## Films that contain phosphorus: ionisation energy and minimum direct gap

The values in the following table, the ionisation energy and minimum direct gap of 13 films that contain phosphorus, were obtained from PBE calculations in GPAW. The crystal structures had been relaxed beforehand with a different method, PBEsol.

```
crystal           crystal structure                    film  ionisation energy (eV)  minimum direct gap (eV)
In4SbAsP2(010)                   Cm                  10.7 Å                    4.78                      0.9
Ga3As2P(10-10)               P6_3mc                  10.2 Å                    4.92                      1.0
Cd2PI(11-20)                   P3m1                  10.9 Å                    4.93                      1.0
GaTlAsP(11-20)                 P3m1                   8.2 Å                    5.05                      1.0
AlB3As2P2(010)                   Cm                   6.8 Å                    5.16                      0.7
AlGa2P2N(100)                  Imm2                   3.6 Å                    5.19                      1.1
B2PN(11-20)                    P3m1                   5.8 Å                    5.28                      1.1
AlGaInP3(11-20)                P3m1                   5.9 Å                    5.39                      0.7
Al3Ga2As2P3(010)                 Cm                   7.8 Å                    5.44                      1.5
Ga3AsP2(11-20)                 P3m1                   3.9 Å                    5.45                      2.0
GaP(11-20)                 wurtzite                   5.7 Å                    5.61                      1.5
AlP(110)                          –  10 Å, P at the surface                    5.73                      1.3
AlPO4(100)                      I-4                   5.1 Å                    8.23                      5.6
```

Of the crystals in the table, AlPO4(100) has the highest ionisation energy, at 8.23 eV, while In4SbAsP2(010) has the lowest, at 4.78 eV. On the whole, the minimum direct gap is larger where the ionisation energy is higher, although the rule is not strict. One exception is AlGaInP3(11-20), which has a higher ionisation energy than Ga3As2P(10-10) (5.39 eV against 4.92 eV) but a smaller minimum direct gap (0.7 eV against 1.0 eV).